Defect formation energy and maximum shift of a host atom computed for a set of point defects in crystals that contain yttrium

This table holds the defect formation energy and maximum shift of a host atom for 11 point defects in crystals that contain yttrium. None of it is measured: the numbers were computed with SevenNet-0, using SevenNet 0.13.0.

```json
[
  {"crystal": "Y3Si2F", "crystal structure": "P-4m2", "defect": "Y vacancy (16-fold site), cell of 23 atoms", "defect formation energy (eV)": 2.457, "max. shift of a host atom (Å)": 0.90},
  {"crystal": "YSn3", "crystal structure": "Cu3Au type", "defect": "Sn interstitial, cell of 33 atoms", "defect formation energy (eV)": 2.091, "max. shift of a host atom (Å)": 0.56},
  {"crystal": "LaYAl2O6", "crystal structure": "R32", "defect": "Al vacancy, cell of 39 atoms", "defect formation energy (eV)": 11.089, "max. shift of a host atom (Å)": 0.53},
  {"crystal": "Y", "crystal structure": "hcp", "defect": "Y interstitial, cell of 37 atoms", "defect formation energy (eV)": 2.961, "max. shift of a host atom (Å)": 0.53},
  {"crystal": "Y2PCl3", "crystal structure": "P4/mmm", "defect": "Cl interstitial, cell of 25 atoms", "defect formation energy (eV)": -0.360, "max. shift of a host atom (Å)": 0.42},
  {"crystal": "YSc3O6", "crystal structure": "R3", "defect": "Y vacancy, cell of 39 atoms", "defect formation energy (eV)": 11.569, "max. shift of a host atom (Å)": 0.32},
  {"crystal": "YNbO4", "crystal structure": "P2/c", "defect": "Y-on-Nb antisite, cell of 24 atoms", "defect formation energy (eV)": 3.007, "max. shift of a host atom (Å)": 0.32},
  {"crystal": "Y2PF3", "crystal structure": "Cmmm", "defect": "P vacancy, cell of 23 atoms", "defect formation energy (eV)": 3.401, "max. shift of a host atom (Å)": 0.27},
  {"crystal": "YAlO3", "crystal structure": "Imma", "defect": "Y vacancy, cell of 39 atoms", "defect formation energy (eV)": 11.561, "max. shift of a host atom (Å)": 0.23},
  {"crystal": "Y2Sc3AlN6", "crystal structure": "P3m1", "defect": "Y vacancy (site 2 of 2), cell of 35 atoms", "defect formation energy (eV)": 6.441, "max. shift of a host atom (Å)": 0.15},
  {"crystal": "YScAlN3", "crystal structure": "P3m1", "defect": "Y-on-Sc antisite, cell of 24 atoms", "defect formation energy (eV)": 0.819, "max. shift of a host atom (Å)": 0.09}
]
```

We see no clear connection between the defect formation energy and the maximum shift of a host atom in these crystals. The defect formation energy ranges from -0.360 eV for the Cl interstitial in Y2PCl3 up to 11.569 eV for the Y vacancy in YSc3O6.

Defects are neutral throughout, and each energy is for atoms exchanged with the pure elements.